**Crystals of space group P4/mmm: calculated minimum optical phonon frequency and density of states near the Fermi level**

For 9 crystals of space group P4/mmm, the minimum optical phonon frequency and density of states near the Fermi level listed in the table are results of calculations carried out with Quantum ESPRESSO at the PBEsol level.

\begin{tabular}{lrr}
\hline
crystal & min. optical phonon at Γ (cm⁻¹) & DOS within 0.2 eV of the Fermi level (states/eV per atom) \\
\hline
AlNi & 303.17 & 0.41 \\
HfVB2 & 184.43 & 0.38 \\
PtRu & 164.45 & 1.33 \\
HfTaC2 & 162.68 & 0.27 \\
NiRuSi2 & 127.66 & 0.34 \\
Ti2CuAg & 104.78 & 1.25 \\
CaLa & 103.97 & 1.56 \\
Ti5Al4Cu & 82.61 & 0.84 \\
Li2GaPTe & 33.16 & 0.26 \\
\hline
\end{tabular}

Li2GaPTe has the lowest density of states near the Fermi level in the table, 0.26 states/eV per atom, whereas that of CaLa, 1.56 states/eV per atom, is the highest. Across the table, the minimum optical phonon frequency and the density of states near the Fermi level appear largely unrelated. PtRu and HfTaC2 have nearly the same minimum optical phonon frequency, 164.45 cm⁻¹ and 162.68 cm⁻¹, but clearly different densities of states near the Fermi level, 1.33 states/eV per atom and 0.27 states/eV per atom.